Minimum direct gaps in crystals of three elements

Listed here are 10 crystals of three elements with their minimum direct gaps, as calculated with r2SCAN+D3(BJ) in VASP 6.6.1. The structures used here had been relaxed beforehand with PBE, not with the method of the calculations themselves. The mean atomic mass in the table is not a result of the calculations. It follows directly from the formula.

| crystal | structure | minimum direct gap (eV) | mean atomic mass (u) |
|---|---|---|---|
| AlPO4 | P2_1 | 6.1 | 20.3 |
| Sr2I2O | Cmmm | 3.4 | 89.0 |
| Ba2I2O | Cmmm | 3.1 | 108.9 |
| LiCuH2 | I-42d | 2.9 | 18.1 |
| Ca2I2O | Cmmm | 2.8 | 70.0 |
| NaAuF4 | I4/mcm | 2.4 | 49.3 |
| Al4GaAs5 | I-4 | 2.0 | 55.2 |
| Zn2SeS | P3m1 | 1.9 | 60.4 |
| ZnCdSe2 | P-4m2 | 1.2 | 83.9 |
| GaIn3P4 | P-4m2 | 1.0 | 67.3 |

I find no clear connection between mean atomic mass and minimum direct gap among these crystals. No crystal here exceeds the minimum direct gap of AlPO4, which is 6.1 eV, and none falls below that of GaIn3P4, which is 1.0 eV.